**Band gap and density in a set of crystals of space group Pnma that contain oxygen**

Using SIESTA 5.4.2 with LDA, the band gap and density of 8 crystals of space group Pnma that contain oxygen were calculated, and they are listed in the following table. The mean atomic mass is taken from the formula, so it is not an output of the calculations.

\begin{tabular}{lrrr}
\hline
crystal & band gap (eV) & mean atomic mass (u) & density (g/cm³) \\
\hline
HfO2 & 3.184 & 70.16 & 12.30 \\
BiClO & 2.967 & 86.81 & 7.87 \\
KTaO3 & 1.814 & 53.61 & 6.19 \\
LiFeAsO4 & 0.000 & 28.81 & 4.55 \\
SrCaO2 & 3.122 & 39.92 & 4.43 \\
K2SnO3 & 2.250 & 40.82 & 4.10 \\
LiFePO4 & 0.000 & 22.54 & 3.85 \\
LiFeNO4 & 0.000 & 20.11 & 3.85 \\
\hline
\end{tabular}

The band gap and the mean atomic mass tend to rise together: a larger band gap usually goes with a higher mean atomic mass. SrCaO2 goes against this tendency: its band gap is larger than that of KTaO3 (3.122 eV against 1.814 eV), yet its mean atomic mass is lower (39.92 u against 53.61 u). For the 3 crystals that contain iron, the mean band gap comes to 0.000 eV. The remaining crystals have a mean of 2.667 eV.